**Computed band gaps across crystals that contain selenium**

For 11 crystals that contain selenium, the band gaps were calculated with PBE+D3, using GPAW, and the results are collected in the table. Lattice and atomic positions were taken from an earlier relaxation carried out with PBE+D3(BJ). The column of mean atomic mass comes from the formula, not from the calculations.

| crystal | mean atomic mass (u) | band gap (eV) |
|---|---|---|
| BiSb3Te4Se2 (Pm) | 124.3 | 0.22 |
| Sb2Te2Se (R3m) | 115.5 | 0.18 |
| Ga2Tl2TeSe3 (P3m1) | 114.1 | 0.00 |
| Bi4Sb4TeSe6S5 (Pm) | 104.2 | 0.40 |
| Bi2Sb2Se3S3 (R3m) | 99.5 | 0.36 |
| Ga3In9TeSe6S5 (P31m) | 83.5 | 0.58 |
| Ga2In2Se3S (P3m1) | 79.8 | 0.66 |
| Ga4In4Se5S3 (P3m1) | 76.8 | 0.60 |
| GaSe (P6_3mc) | 74.3 | 0.79 |
| Sn2SeS3 (Pmc2_1) | 68.8 | 0.72 |
| Ga4Se3S (P3m1) | 68.5 | 0.94 |

The band gap spans from 0.00 eV for Ga2Tl2TeSe3 to 0.94 eV for Ga4Se3S. As a rule, where the mean atomic mass is higher, the band gap is smaller. The tendency does not hold for BiSb3Te4Se2 compared with Ga2Tl2TeSe3. With 124.3 u its mean atomic mass is higher than the 114.1 u of Ga2Tl2TeSe3, while its band gap of 0.22 eV is larger than 0.00 eV. The 5 crystals that contain tellurium have a mean band gap of 0.28 eV, the others one of 0.68 eV.